Below are r2SCAN+D3(BJ) values of maximum gap near the Fermi level and distance to the site's neighbours for 20 point defects in crystals that contain sulfur, obtained with VASP 6.6.1.

```
crystal	crystal structure	defect	max. gap near the Fermi level (eV)	mean distance to neighbours (Å)
Sn4Se5S3	Cm	In-doped, cell of 24 atoms	0.99	2.6902
ZrHfS4	C2/m	25% Bi	1.12	2.6765
ZrHf2Se4S2	P3m1	12.5% Cl	0.44	2.6752
Al8Se7S	Pm	Sb-doped, cell of 32 atoms	1.13	2.6238
Mo4SeS7	P3m1	14.3% As	0.48	2.6174
W2Se3S	P3m1	Sb-doped, cell of 24 atoms	0.34	2.6100
WMoSe2S2	Pm	25% Cl	0.48	2.5384
HfSeS	P-3m1	P-doped, cell of 24 atoms	0.58	2.5327
W4SeS7	P3m1	As-doped, cell of 36 atoms	0.61	2.5316
Hf2Se3S	P-3m1	P-doped, cell of 36 atoms	0.74	2.5248
Sn2SeS3	P3m1	12.5% Al	0.77	2.5238
WMoS4	P-6m2	Sb-doped, cell of 24 atoms	0.43	2.5230
SiS2	P2_1/c	25% In	2.39	2.4880
W4Te2SeS5	Cm	12.5% Ta	0.51	2.4745
ZrTiS4	P-3m1	Nb-doped, cell of 24 atoms	0.21	2.4712
GaS	P6_3/mmc	Se-doped, cell of 32 atoms	1.87	2.4252
Ga4Se3S	P3m1	6.25% Si	1.23	2.3769
TiS3	P2_1/m	Te-doped, cell of 32 atoms	0.54	2.3688
Ga4In2Se3S3	Cm	25% Si	0.22	2.3543
HgS	P3_221	8.33% Al	0.32	2.2484
```

The maximum gap near the Fermi level appears unrelated to the distance to the site's neighbours within this set. Among these crystals, SiS2 with 25% In shows the largest maximum gap near the Fermi level and Nb-doped ZrTiS4 the smallest, with 2.39 eV and 0.21 eV.